Table of Fermi velocity, maximum atomic spin moment and degree of spin polarisation near the Fermi level for crystals of three elements

This table contains 7 crystals of three elements. For each, the Fermi velocity, maximum atomic spin moment and degree of spin polarisation near the Fermi level were calculated with MS2 in VASP 6.6.1.

```
crystal,structure,mean Fermi velocity (×10⁵ m/s),max. spin moment of an atom (μB),degree of spin polarisation (%)
NbCrN2,P-6m2,1.9,0.95,80.02
CdNi2Ru,Heusler,2.6,1.34,29.88
HfCoSi,half-Heusler,2.6,0.86,89.56
GaNi2Ru,Heusler,2.7,1.13,34.11
Co2AgIr,P4/mmm,4.3,2.15,41.98
ZrVN2,P4/mmm,5.9,1.81,20.39
ZrCrN2,P4/mmm,6.0,2.58,1.16
```

Ordering the crystals by Fermi velocity shows that the maximum atomic spin moment is generally larger where the Fermi velocity is higher. HfCoSi and NbCrN2 depart from this tendency. The Fermi velocity of HfCoSi is higher (2.6 ×10⁵ m/s against 1.9 ×10⁵ m/s), but its maximum atomic spin moment is smaller (0.86 μB against 0.95 μB). The maximum atomic spin moment is largest for ZrCrN2, at 2.58 μB, and smallest for HfCoSi, at 0.86 μB.